For 9 crystals of space group Amm2 the table gives minimum direct gap, effective electron mass and lattice thermal conductivity at 300 K, each value calculated at the r2SCAN level with the unnamed code.

| crystal | minimum direct gap (eV) | electron mass (mₑ) | lattice thermal conductivity at 300 K (W/(m K)) |
|---|---|---|---|
| AlGa2InP4 | 1.728 | 0.206 | 37 |
| MgZnCd2O4 | 0.846 | 0.173 | 16 |
| Al2In2SbP3 | 1.000 | 0.158 | 20 |
| Al4Sb3As | 0.877 | 0.155 | 42 |
| MgZnCd2Se4 | 1.568 | 0.131 | 6 |
| MgZnCd2Te4 | 1.496 | 0.120 | 5 |
| Al2In2BiP3 | 0.439 | 0.110 | 12 |
| Al2Ga2SbAs3 | 0.503 | 0.089 | 29 |
| Al2In2SbAs3 | 0.317 | 0.072 | 18 |

- Looking across the table, a larger effective electron mass tends to come with a larger minimum direct gap.
- An exception is MgZnCd2O4: its effective electron mass is larger than that of MgZnCd2Se4 (0.173 mₑ against 0.131 mₑ), yet its minimum direct gap is smaller (0.846 eV against 1.568 eV).
- The mean effective electron mass is 0.105 mₑ for the 3 crystals that contain arsenic and 0.150 mₑ for all the rest.